The table below collects the bulk modulus, density and transverse speed of sound of 15 crystals of space group F-43m, all of which were calculated at the SevenNet-0 level with SevenNet 0.13.0.

| crystal | bulk modulus (GPa) | density (g/cm³) | transverse speed of sound (km/s) |
|---|---|---|---|
| TaNbW4 | 246.6 | 16.0 | 1.864 |
| TiNiWMo | 220.1 | 11.0 | 2.072 |
| YHfNi4 | 154.3 | 9.6 | 1.968 |
| TiNbRhMo | 207.8 | 8.9 | 1.780 |
| TiNbRuMo | 214.4 | 8.8 | 1.821 |
| VMnAlCo | 170.7 | 6.5 | 1.974 |
| Al4CdCuO8 | 179.6 | 4.7 | 3.361 |
| ZnAl4CuO8 | 182.9 | 4.4 | 4.065 |
| MgZnIn4S8 | 62.3 | 4.2 | 2.125 |
| LaScAl4 | 77.7 | 3.9 | 2.478 |
| MnCr4FeS8 | 43.9 | 3.8 | 2.495 |
| MgSc4ZnN4F4 | 105.1 | 3.5 | 2.819 |
| BeWO4 | 76.8 | 3.4 | 2.714 |
| HfSiO4 | 116.0 | 3.2 | 2.604 |
| Li4FeF7 | 47.1 | 2.4 | 2.382 |

At one end of the range of densities stands TaNbW4 with 16.0 g/cm³, at the other Li4FeF7 with 2.4 g/cm³. The data suggest that the bulk modulus is generally higher in crystals whose density is higher.

A counterexample is provided by MgZnIn4S8, whose density is higher than that of HfSiO4 (4.2 g/cm³ against 3.2 g/cm³) while its bulk modulus is lower (62.3 GPa against 116.0 GPa). Averaged over the 3 crystals that contain niobium, the density is 11.2 g/cm³, while the other crystals average 5.0 g/cm³.

Whether all of these crystals can be made is not something calculations of this kind can settle, and some of them exist only on paper.